## Crystals of two elements: formation energy and Poisson's ratio

This table gives formation energy and Poisson's ratio for 6 crystals of two elements. Calculations done in UPET at the PET-MAD-S 1.6 level.

| crystal | structure | formation energy (eV/atom) | Poisson's ratio |
|---|---|---|---|
| NbSi2 | P6_222 | -0.5341 | 0.15 |
| Ti4Al3 | P6_3/m | -0.3399 | 0.24 |
| InSb | zinc blende | -0.2399 | 0.29 |
| Cu3Rh | Cu3Au type | 0.0266 | 0.32 |
| Li3Ag | Fm-3m | -0.1226 | 0.35 |
| NbCu5 | P6_322 | 0.1480 | 0.35 |

Poisson's ratio and formation energy tend to rise together here. There are exceptions. Li3Ag is an exception with respect to Cu3Rh. Its Poisson's ratio is higher (0.35 against 0.32), but its formation energy is lower (-0.1226 eV/atom against 0.0266 eV/atom).